Here we have 14 point defects in crystals that contain selenium. For each one, the maximum shift of a host atom and outward shift of the neighbours were calculated with PBE in the unnamed plane-wave code.

| crystal | crystal structure | defect | max. shift of a host atom (Å) | mean outward shift of neighbours (Å) |
|---|---|---|---|---|
| Tl3AsSe3 | R3m | Se-on-As antisite, cell of 28 atoms | 0.2 | 0.14 |
| Pb3Se2S | Immm | Se vacancy, cell of 29 atoms | 0.1 | -0.07 |
| Li2ZnSeO | P4/mmm | Se-on-Zn antisite, cell of 40 atoms | 0.4 | 0.03 |
| ScGa2InSe6 | P-3m1 | Se vacancy (next to 1 Ga and 3 In), cell of 39 atoms | 1.7 | -0.36 |
| Zn2CdSe3 | P3m1 | Cd-on-Zn antisite (site 4 of 4), cell of 48 atoms | 0.1 | 0.14 |
| Ge2Se3S | C2 | S-on-Se antisite (site 2 of 2), cell of 48 atoms | 0.1 | -0.04 |
| ZnCdTeSe | R3m | Cd vacancy, cell of 27 atoms | 0.2 | -0.17 |
| CdSnTeSe | R3m | Sn-on-Se antisite, cell of 28 atoms | 0.2 | 0.05 |
| LuYSe2F2 | R-3m | Lu vacancy, cell of 23 atoms | 0.1 | 0.05 |
| Cd2TeSe | R3m | Se-on-Te antisite, −1.2% biaxial strain in the (0001) plane, cell of 28 atoms | 0.1 | -0.13 |
| CdCu2GeSe4 | I-42m | Ge-on-Cd antisite, cell of 32 atoms | 0.0 | 0.02 |
| ZnCd3Te2Se2 | P3m1 | Cd-on-Se antisite (next to 3 Cd and 1 Zn), cell of 32 atoms | 0.5 | 0.18 |
| Cd2SnSe3 | P-3m1 | Se-on-Sn antisite, cell of 24 atoms | 0.4 | -0.03 |
| Bi2Se2O | – | Bi vacancy (4-fold site), sheet, cell of 19 atoms | 2.2 | 0.23 |

The Bi vacancy in Bi2Se2O has the largest outward shift of the neighbours here, 0.23 Å. The Se vacancy in ScGa2InSe6 has the smallest, -0.36 Å. For these crystals, the outward shift of the neighbours and the maximum shift of a host atom show no clear link.